I ran 8 crystals of 5 elements through GPAW at the PBE0@PBE level. The table gives their band gaps. I didn't relax the structures with the method used here. They had been relaxed with r2SCAN beforehand. I didn't calculate the mean atomic mass. It's taken from the formula of each crystal.

```
crystal              mean atomic mass (u)  band gap (eV)
Rb2SnI4BrCl (I4mm)                    101           1.97
MgCd4HgSe3S3 (Cm)                      84           2.29
SnPbBi2Cl2O4 (Amm2)                    88           3.04
BaSrHfSnO6 (R-3m)                      62           5.50
La2C2BrN4Cl (P-1)                      47           6.07
La2C2BrN4Cl (Pm)                       47           6.08
LaLuTaNbO8 (P2)                        60           6.23
NaLaHfSnO6 (I-4)                       56           6.97
```

Rb2SnI4BrCl has the smallest band gap here, 1.97 eV. At the other end is NaLaHfSnO6, with 6.97 eV. Mean atomic mass and band gap tend to go opposite ways. Where the mean atomic mass is higher, the band gap is usually smaller.

LaLuTaNbO8 and La2C2BrN4Cl (P-1) go against this. LaLuTaNbO8 has the higher mean atomic mass of the two (60 u against 47 u), but its band gap is larger: 6.23 eV against 6.07 eV. Group the crystals by whether they contain lanthanum. The 4 that do have a mean band gap of 6.34 eV. The others come to 3.20 eV.